We calculate the elastic constant C44 and formation energy of 17 crystals of three elements with PBE+D3(BJ), using CP2K, and collect the values in the table below.

\begin{tabular}{lrr}
\hline
crystal & C44 (GPa) & formation energy (eV/atom) \\
\hline
GaAlN2 (P-4m2) & 160.91 & -1.01 \\
Al2PN (P-4m2) & 90.63 & -0.78 \\
ZnSiN2 (R3m) & 79.25 & -0.59 \\
Al4As3P (P-4m2) & 56.07 & -0.48 \\
ZnSnN2 (R3m) & 51.03 & 0.10 \\
In2PN (P-4m2) & 41.32 & 0.04 \\
Sr3PbO (Pm-3m) & 39.27 & -1.52 \\
Bi2TeO2 (I4/mmm) & 34.00 & -0.95 \\
InAlSb2 (I-42d) & 32.39 & -0.08 \\
Ba3PbO (Pm-3m) & 28.56 & -1.45 \\
Zn2SeS (R3m) & 25.72 & -0.75 \\
Cd6SeS5 (P-4m2) & 22.85 & -0.71 \\
InAlSb2 (P3m1) & 19.01 & -0.05 \\
ZnHgS2 (P6\_3mc) & 17.65 & -0.53 \\
ZnHgSe2 (P3m1) & 15.00 & -0.38 \\
Al2SeS (R3m) & 10.04 & -0.79 \\
Cd2BiCl (R3m) & 2.16 & -0.22 \\
\hline
\end{tabular}

GaAlN2 has the highest elastic constant C44 in the table, 160.91 GPa, and Cd2BiCl has the lowest, 2.16 GPa. Across the table, the formation energy gives no clear indication of the elastic constant C44. The mean elastic constant C44 is 84.63 GPa among the 5 crystals that contain nitrogen and 25.23 GPa among the others.